# Survey of defect formation energy and maximum gap near the Fermi level in chlorine vacancies in crystals that contain chlorine

Here are 10 chlorine vacancies in crystals that contain chlorine with their defect formation energy and maximum gap near the Fermi level. Every value was computed with PBE, and the runs were done in GPAW.

| crystal | crystal structure | defect | defect formation energy (eV) | max. gap near the Fermi level (eV) |
|---|---|---|---|---|
| RbNiCl3 | P6_3/mmc | Cl vacancy, cell of 29 atoms | 1.8 | 0.52 |
| NaAg3Br2Cl2 | P4mm | Cl vacancy (next to 2 Ag and 4 Na), cell of 31 atoms | 3.4 | 0.70 |
| Rb2TeCl6 | Fm-3m | Cl vacancy, cell of 35 atoms | 1.8 | 1.03 |
| Li5CuCl6 | P3m1 | Cl vacancy (site 4 of 6), cell of 35 atoms | 4.2 | 1.08 |
| AgCl | rock salt | Cl vacancy, cell of 31 atoms | 0.6 | 1.33 |
| CsRbCl2O6 | R3m | Cl vacancy (site 2 of 2), cell of 29 atoms | 1.2 | 2.59 |
| MgCl2 | P4_2/mnm | Cl vacancy, −1% biaxial strain in the (001) plane, cell of 23 atoms | 1.5 | 3.01 |
| YClO | P4/nmm | Cl vacancy, cell of 23 atoms | 4.0 | 3.34 |
| K2NaCl3 | P-3m1 | Cl vacancy (next to 3 K and 3 Na), cell of 23 atoms | 4.5 | 3.93 |
| BaCl2 | Pnma | Cl vacancy (12-fold site), cell of 23 atoms | 0.4 | 3.98 |

In this table, the defect formation energy and the maximum gap near the Fermi level show no clear relation to each other. The largest maximum gap near the Fermi level belongs to the Cl vacancy in BaCl2 and the smallest maximum gap near the Fermi level to the Cl vacancy in RbNiCl3, with 3.98 eV and 0.52 eV respectively. The defects are neutral, and their energies refer to atoms exchanged with the pure elements.